Calculated Young's modulus and elastic constant C13 of crystals of two elements

For 13 crystals of two elements, the table gives the Young's modulus and elastic constant C13 as calculated with PBEsol in the unnamed code.

```
crystal            Young's modulus (GPa)  C13 (GPa)
WGe2 (I4/mmm)                      349.3         96
Pd4W (I4/m)                        253.7        208
LiPt5 (P6/mmm)                     204.9        134
Ru3Si2 (P-3m1)                     192.9        166
HfO2 (P4_2/nmc)                    187.3         73
Ta2In3 (P4/m)                      123.3         97
HfO2 (I4/m)                        121.1         48
Sc6O (P-31m)                       105.9         38
PdTe2 (CdI2 type)                   77.1         49
CdP2 (I4_122)                       72.0         41
MgAl (R-3m)                         63.8         38
SiPb (NiAs type)                    50.5         51
AlI (NiAs type)                     19.0         17
```

The Young's modulus ranges from 19.0 GPa for AlI to 349.3 GPa for WGe2. The table shows a tendency for Young's modulus and elastic constant C13 to rise together. Compare Sc6O with SiPb: Sc6O has the higher Young's modulus, 105.9 GPa against 50.5 GPa, while its elastic constant C13 of 38 GPa is lower than the 51 GPa of SiPb. WGe2 and Ru3Si2 likewise go against it. With 349.3 GPa, WGe2 has a higher Young's modulus than Ru3Si2 with 192.9 GPa, yet the elastic constant C13 of WGe2 (96 GPa) is lower than that of Ru3Si2 (166 GPa).